Crystals of four elements: calculated mean nearest-neighbour distance and elastic constant C11

The table below lists the mean nearest-neighbour distance and elastic constant C11 of 14 crystals of four elements, as calculated with PBEsol in the unnamed code.

| crystal | structure | mean nearest-neighbour distance (Å) | C11 (GPa) |
|---|---|---|---|
| Al2GaInO6 | R3 | 1.91 | 387.38 |
| ZrTi2WGe4 | I-4m2 | 2.56 | 318.48 |
| NbAlCO | P3m1 | 1.95 | 296.73 |
| Al6Co3PtRu2 | P4/mmm | 2.50 | 280.21 |
| TaAlNiRu | P4mm | 2.57 | 274.21 |
| AlAgRhRu | F-43m | 2.64 | 244.01 |
| Mn2FeP6C6 | P-31m | 1.71 | 173.52 |
| InB2SbP2 | P3m1 | 2.15 | 135.64 |
| Al5AsP3N | R3m | 2.23 | 135.21 |
| Ba3BPO3 | P6_3/mmc | 2.13 | 116.90 |
| KLi2AsO4 | I-42m | 1.91 | 112.82 |
| SrZnCdAs2 | P3m1 | 2.72 | 105.99 |
| Ga4B2Sb3As3 | P3m1 | 2.38 | 98.32 |
| AlGaCdSe4 | I-4 | 2.44 | 54.67 |

Of the crystals in the table, SrZnCdAs2 has the largest mean nearest-neighbour distance, at 2.72 Å, and Mn2FeP6C6 has the smallest, at 1.71 Å. Within this set of crystals, the mean nearest-neighbour distance shows no evident dependence on the elastic constant C11.